### Calculated distance to the site's neighbours, substitution energy and gap between filled and empty levels of nitrogen-doped crystals

For 9 nitrogen-doped crystals, we calculated the distance to the site's neighbours, substitution energy and gap between filled and empty levels using PBE as implemented in the unnamed plane-wave code, and the results are collected here.

| crystal | crystal structure | defect | mean distance to neighbours (Å) | substitution energy (eV) | gap between filled and empty levels (eV) |
|---|---|---|---|---|---|
| Ba2TiSnO6 | Pmm2 | N-doped, cell of 40 atoms | 1.92 | 5.2 | 0.43 |
| SrSnO3 | Imma | N-doped, cell of 40 atoms | 2.12 | 5.1 | 0.52 |
| YTaO4 | P2_1 | N-doped, cell of 24 atoms | 2.08 | 5.0 | 0.81 |
| ZrHfSi2O8 | I-4 | N-doped, cell of 24 atoms | 1.74 | 4.9 | 1.01 |
| Ca4P2O | I4/mmm | N-doped, cell of 35 atoms | 2.27 | 4.9 | 0.00 |
| Zn2GeSnO6 | R3 | N-doped, cell of 40 atoms | 2.12 | 4.4 | 0.79 |
| Mg3AlGaO6 | R3m | N-doped, cell of 44 atoms | 1.86 | 4.3 | 0.95 |
| Ga7Sb3As4 | R3 | N-doped, cell of 28 atoms | 2.07 | 1.3 | 0.00 |
| HfC | P6_3mc | N-doped, cell of 32 atoms | 2.17 | −2.4 | 0.00 |

Among these crystals, N-doped Ca4P2O has the largest distance to the site's neighbours (2.27 Å) and N-doped ZrHfSi2O8 the smallest (1.74 Å). As a general tendency, the distance to the site's neighbours is smaller in crystals whose gap between filled and empty levels is larger. The trend does not hold for N-doped SrSnO3 and N-doped Ga7Sb3As4. Although N-doped SrSnO3 has the larger gap between filled and empty levels (0.52 eV versus 0.00 eV), its distance to the site's neighbours of 2.12 Å is larger than the 2.07 Å of N-doped Ga7Sb3As4.

Defect energies are for neutral defects, with atoms exchanged with the pure elements.